Using r2SCAN in VASP, we calculated the net spin moment per atom, density of states near the Fermi level and degree of spin polarisation near the Fermi level of 7 crystals of space group I4/mmm that contain cobalt, and the results are collected in the table below. Each structure had first been relaxed with PBEsol, a separate method from that used for the calculations themselves. The mean atomic mass needs no calculation of this kind, as it follows from the formula alone.

| crystal | net moment per atom (μB) | DOS within 0.2 eV of the Fermi level (states/eV per atom) | degree of spin polarisation (%) | mean atomic mass (u) |
|---|---|---|---|---|
| Fe3Co2 | 2.4 | 0.4 | 37 | 57.1 |
| CoPt2 | 0.9 | 0.7 | 52 | 149.7 |
| Ca2CoCl2O2 | 0.4 | 0.1 | 36 | 34.6 |
| CaCo2As2 | 0.3 | 0.5 | 15 | 61.6 |
| SrCo2As2 | 0.2 | 0.6 | 21 | 71.1 |
| Ti2Co | 0.2 | 0.7 | 0 | 51.6 |
| BaCo2As2 | 0.2 | 0.7 | 33 | 81.0 |

Among the 3 crystals that contain arsenic, the mean net spin moment per atom comes to 0.2 μB, whereas the other crystals average 1.0 μB. Where the net spin moment per atom is larger, the degree of spin polarisation near the Fermi level is usually higher as well. The trend is not without exceptions. The net spin moment per atom of CaCo2As2 is larger than that of BaCo2As2, 0.3 μB compared with 0.2 μB, but the degree of spin polarisation near the Fermi level of CaCo2As2 is lower: 15 % against 33 %.